16 films with (0001) faces, each with its density of states near the Fermi level, work function and surface energy. The numbers come from my PBEsol calculations in Quantum ESPRESSO 7.5.

```
crystal,crystal structure,film,DOS within 0.2 eV of the Fermi level (states/eV per atom),work function (eV),surface energy (J/m²)
Pd(0001),hcp,6.8 Å,2.286,5.456,1.61
Ti(0001),hcp,11.5 Å,1.421,4.566,2.15
CoNi3(0001),P6_3/mmc,8.0 Å,1.370,5.194,2.29
Zr(0001),hcp,12.8 Å,1.249,4.306,1.76
Ta2Co9W(0001),R-3m,18.4 Å,1.141,5.041,3.17
IrRu2(0001),CdI2 type,6.6 Å,0.997,5.230,3.05
TaCo3(0001),R-3m,16.4 Å,0.951,5.037,2.97
V3S4(0001),P6_3/m,8.0 Å,0.876,4.708,1.13
TaSi2(0001),P6_422,6.6 Å,0.821,4.264,2.60
VGaSb(0001),P3_112,11.6 Å,0.785,4.239,1.16
Al3Ni2(0001),R-3m,9.9 Å,0.463,4.336,1.19
TiCoO3(0001),R-3,4.6 Å,0.429,5.330,0.74
Cu(0001),hcp,8.2 Å,0.366,4.932,1.64
Mg3Au(0001),P6_3/mmc,17.0 Å,0.337,3.331,0.97
MgCd3(0001),P6_3/mmc,5.0 Å,0.326,4.168,0.56
Ag(0001),hcp,11.8 Å,0.293,4.634,1.01
```

Of all entries, Ta2Co9W(0001) has the highest surface energy (3.17 J/m²) and MgCd3(0001) the lowest (0.56 J/m²). Crystals with a higher density of states near the Fermi level mostly have a higher surface energy too. Compare Pd(0001) and TaCo3(0001). The density of states near the Fermi level of Pd(0001) is higher (2.286 states/eV per atom against 0.951 states/eV per atom), but its surface energy, 1.61 J/m², is lower than that of TaCo3(0001), 2.97 J/m². Mean surface energy: 2.91 J/m² for the 3 crystals that contain tantalum, 1.48 J/m² for the rest.